# Table of mean nearest-neighbour distance and formation energy for crystals of four elements

The table below collects the mean nearest-neighbour distance and formation energy for 19 crystals of four elements. Every value comes from a SevenNet-0 calculation carried out in SevenNet 0.13.0.

| crystal | structure | mean nearest-neighbour distance (Å) | formation energy (eV/atom) |
|---|---|---|---|
| Sr3CaHF7 | Amm2 | 2.47 | −3.471 |
| ZrHf2SiO8 | I-4m2 | 1.86 | −3.157 |
| BaZrTi2O7 | Imma | 2.04 | −3.034 |
| Sr2TiNbO6 | Fm-3m | 2.16 | −2.993 |
| Cs2PO3F | Pnma | 2.01 | −2.434 |
| Ba2TiVS6 | P-3m1 | 2.60 | −1.538 |
| ThNaCuS3 | Cmcm | 2.52 | −1.396 |
| Zr2TaNb2N5 | Imm2 | 2.22 | −1.252 |
| NaPb2IO6 | Fm-3m | 2.14 | −0.961 |
| TaNbCN | R3m | 2.20 | −0.814 |
| ZrTaAlC3 | C2/c | 2.21 | −0.432 |
| KNa4CuSb2 | R-3m | 2.98 | −0.367 |
| CrHgPb2S4 | P4/mmm | 2.51 | −0.357 |
| VMn3In2B4 | Cm | 2.10 | −0.329 |
| CrMo2SiN4 | P-3m1 | 2.05 | −0.313 |
| GeSnSb4S8 | Cm | 2.50 | −0.217 |
| Mg2CdCu3P4 | P-42m | 2.42 | −0.163 |
| NiPtAsI | P3m1 | 2.56 | −0.076 |
| MgGe2PbN4 | Cm | 1.95 | −0.075 |

No clear trend connects the mean nearest-neighbour distance with the formation energy here. The mean formation energy is −2.516 eV/atom among the 5 crystals that contain oxygen and −0.771 eV/atom among the rest.

These results do not establish that all of the crystals can be made. Some of them exist only on paper.